The table below lists the net spin moment per atom and density of states near the Fermi level of 10 crystals of space group P3m1, all calculated with PBE in SIESTA. The crystal structures had been relaxed with PBEsol before these calculations.

```
crystal   net moment per atom (μB)  DOS within 0.2 eV of the Fermi level (states/eV per atom)
Fe3CoAu2                      1.66                                                      1.206
Zn3CuO4                       0.00                                                      0.415
Fe2CoPd                       1.84                                                      1.025
Co4NiRh                       1.31                                                      1.194
AlCoCu                        0.37                                                      0.833
VFe2N3                        0.13                                                      0.659
HfNbCrN3                      0.38                                                      0.342
FeNiSbI                       0.40                                                      1.051
InCoNi                        0.41                                                      0.970
FeNiSbCl                      0.60                                                      0.711
```

The density of states near the Fermi level is highest for Fe3CoAu2, at 1.206 states/eV per atom, and lowest for HfNbCrN3, at 0.342 states/eV per atom. Compare the density of states near the Fermi level with the net spin moment per atom: where one is higher, the other is usually larger too. A counterexample is found in Co4NiRh and Fe2CoPd: 1.194 states/eV per atom against 1.025 states/eV per atom in density of states near the Fermi level, so Co4NiRh has the higher density of states near the Fermi level, but 1.31 μB against 1.84 μB in net spin moment per atom, so its net spin moment per atom is smaller. Compare also VFe2N3 with HfNbCrN3. With 0.659 states/eV per atom against 0.342 states/eV per atom, VFe2N3 has the higher density of states near the Fermi level, while its net spin moment per atom is smaller: 0.13 μB for VFe2N3 and 0.38 μB for HfNbCrN3. Split the table into the 5 crystals that contain cobalt and the rest. The mean density of states near the Fermi level is 1.046 states/eV per atom in the first group and 0.636 states/eV per atom in the second.